# Fermi velocities in crystals that contain niobium, computed values

For 9 crystals that contain niobium, Fermi velocities were computed using WC in FLEUR MaX-R8.1, and the results are collected below. All calculations start from structures relaxed with LDA. Unlike the other columns, the mean atomic mass needs no calculation, only the formula.

| crystal | mean Fermi velocity (×10⁵ m/s) | mean atomic mass (u) |
|---|---|---|
| TaNbN2 (P4/mmm) | 8.7 | 75 |
| TaNbC2 (P-6m2) | 6.1 | 74 |
| TiNbSi2 (Pmmm) | 4.9 | 49 |
| ZrNbN2 (P-6m2) | 4.4 | 53 |
| TaNbN2 (P3m1) | 3.4 | 75 |
| La2ScNb (Pmm2) | 2.5 | 104 |
| Y2ScNb (Pmm2) | 2.4 | 79 |
| Lu2ScNb (Pmm2) | 2.4 | 122 |
| TaNbP2 (P3m1) | 2.2 | 84 |

The Fermi velocity mostly runs against the mean atomic mass here, with some exceptions. TaNbN2 (P4/mmm) and ZrNbN2 go against this: TaNbN2 (P4/mmm) has the higher mean atomic mass (75 u against 53 u), yet its Fermi velocity is higher, 8.7 ×10⁵ m/s against 4.4 ×10⁵ m/s. Of all entries, TaNbN2 (P4/mmm) has the highest Fermi velocity (8.7 ×10⁵ m/s) and TaNbP2 the lowest (2.2 ×10⁵ m/s).